The table below lists the density of states near the Fermi level, volume per atom and density of 9 crystals of space group P4/mmm, all of which I calculated with r2SCAN in VASP.

```
crystal	DOS within 0.2 eV of the Fermi level (states/eV per atom)	volume per atom (Å³)	density (g/cm³)
NaCa	0.7	40.20	1.3
SbSe3	0.6	24.26	6.1
MgCuPI	0.6	20.67	4.9
TiAl3	0.7	16.12	3.3
Ba2TaBiO6	0.1	15.89	7.9
GaPt5P	0.1	15.11	16.9
Cu6AuSn	0.3	13.55	10.7
TaCu6W	0.5	13.31	11.6
PbSbNO2	0.1	13.29	9.4
```

The volume per atom ranges from 13.29 Å³ for PbSbNO2 to 40.20 Å³ for NaCa. In general I found that a larger volume per atom goes together with a lower density, but not in every case.

An example that breaks the pattern is GaPt5P compared with PbSbNO2. Its volume per atom (15.11 Å³) is larger than that of PbSbNO2 (13.29 Å³), and still its density (16.9 g/cm³) is higher than the 9.4 g/cm³ of PbSbNO2. The higher density of GaPt5P compared with PbSbNO2 comes from its heavier atoms, 153.7 u on average against 75.0 u. This more than makes up for its larger volume per atom, since density is mean atomic mass over volume per atom.